Ionisation energy and electron affinity of films that contain lutetium

For 12 films that contain lutetium I calculated the ionisation energy and electron affinity with PBEsol, using VASP. The results are in the table.

<table>
<tr><th>crystal</th><th>crystal structure</th><th>film</th><th>ionisation energy (eV)</th><th>electron affinity (eV)</th></tr>
<tr><td>LuF3(10-10)</td><td>P-3m1</td><td>6.6 Å</td><td>8.995</td><td>1.98</td></tr>
<tr><td>LuVO4(001)</td><td>I4_1/a</td><td>5.5 Å</td><td>7.427</td><td>4.47</td></tr>
<tr><td>LuNbO4(001)</td><td>P2/c</td><td>10.4 Å</td><td>7.294</td><td>3.94</td></tr>
<tr><td>LuGaO3(001)</td><td>C2/m</td><td>11.9 Å</td><td>6.465</td><td>4.84</td></tr>
<tr><td>Li2LuBiS4(010)</td><td>C2/m</td><td>7.7 Å</td><td>5.436</td><td>3.07</td></tr>
<tr><td>LuCuS2(11-20)</td><td>P3m1</td><td>7.6 Å</td><td>4.719</td><td>3.05</td></tr>
<tr><td>NaLuS2(11-20)</td><td>R-3m</td><td>5.8 Å</td><td>4.607</td><td>2.84</td></tr>
<tr><td>CsLuS2(11-20)</td><td>P6_3/mmc</td><td>7.9 Å</td><td>4.232</td><td>1.72</td></tr>
<tr><td>La2LuYO6(11-20)</td><td>P3m1</td><td>7.5 Å</td><td>4.201</td><td>1.33</td></tr>
<tr><td>LuCrO3(100)</td><td>Pnma</td><td>8.2 Å</td><td>4.041</td><td>3.64</td></tr>
<tr><td>LuNiSb(110)</td><td>half-Heusler</td><td>4.4 Å</td><td>3.560</td><td>3.41</td></tr>
<tr><td>LuN(001)</td><td>rock salt</td><td>11.7 Å</td><td>3.362</td><td>3.28</td></tr>
</table>

The lowest ionisation energy belonged to LuN(001) (3.362 eV) and the highest ionisation energy to LuF3(10-10) (8.995 eV). The electron affinity did not follow the ionisation energy in any clear way here.